# Poisson's ratio and Debye temperature of crystals that contain oxygen

We start from a table of 11 crystals that contain oxygen. The columns give the Poisson's ratio and Debye temperature, which were obtained from MACE-MPA-0 calculations run in MACE.

| crystal | structure | Poisson's ratio | elastic Debye temperature (K) |
|---|---|---|---|
| Mg4CdO5 | R-3m | 0.25 | 659.8 |
| AlNO4 | P3_221 | 0.28 | 599.9 |
| SrCaSn2O6 | P4/mmm | 0.26 | 531.6 |
| Li4VSbO6 | C2 | 0.28 | 524.5 |
| TiNbO4 | R-3m | 0.38 | 514.0 |
| La4ZrSi2O12 | R-3 | 0.33 | 457.9 |
| ScIn3O6 | R3 | 0.32 | 457.9 |
| MgZn4O5 | Imm2 | 0.35 | 426.4 |
| Sr2RuSnO6 | C2/m | 0.35 | 389.7 |
| SbO | Pm-3m | 0.39 | 268.6 |
| TaSn2BiO6 | R-3 | 0.38 | 215.7 |

As a rule, a higher Debye temperature tends to come with a lower Poisson's ratio in this table, though not in every case. Compare TiNbO4 and MgZn4O5. TiNbO4 has the higher Debye temperature, 514.0 K against 426.4 K. But its Poisson's ratio, 0.38, is higher than the 0.35 of MgZn4O5. Of all the crystals listed, SbO has the highest Poisson's ratio, 0.39, while Mg4CdO5 has the lowest, 0.25.